**Computed minimum direct gaps of crystals that contain germanium**

Here 12 crystals that contain germanium are listed with minimum direct gaps. These values were calculated in FLEUR MaX-R8.1 with LDA (VWN). Relaxation of the structures was done separately, with r2SCAN. The mean atomic mass is not a calculated result. It follows from the formula.

| crystal | structure | minimum direct gap (eV) | mean atomic mass (u) |
|---|---|---|---|
| GeC | P3m1 | 3.107 | 42.3 |
| ZnGeP2 | I-42d | 1.227 | 50.0 |
| ZnGeO3 | R3c | 1.740 | 37.2 |
| ZrGe2SnO6 | Fm-3m | 1.578 | 45.1 |
| GeC | zinc blende | 3.438 | 42.3 |
| SiGe5N8 | R-3m | 2.096 | 35.9 |
| ZrMnIrGe | F-43m | 0.276 | 102.8 |
| GeO2 | Pbcn | 2.033 | 34.9 |
| SiGe | zinc blende | 1.383 | 50.4 |
| Y2Ge2O7 | Fd-3m | 3.476 | 39.6 |
| Si3GeO8 | C2/m | 3.945 | 23.7 |
| SiGe | P-6m2 | 0.424 | 50.4 |

A higher mean atomic mass mostly goes with a smaller minimum direct gap. This is a tendency, not a strict rule. The tendency fails for GeC (zinc blende) and GeO2. The mean atomic mass is 42.3 u for GeC (zinc blende) and 34.9 u for GeO2. The minimum direct gap is 3.438 eV for GeC (zinc blende) and 2.033 eV for GeO2, so that of GeC (zinc blende) is larger.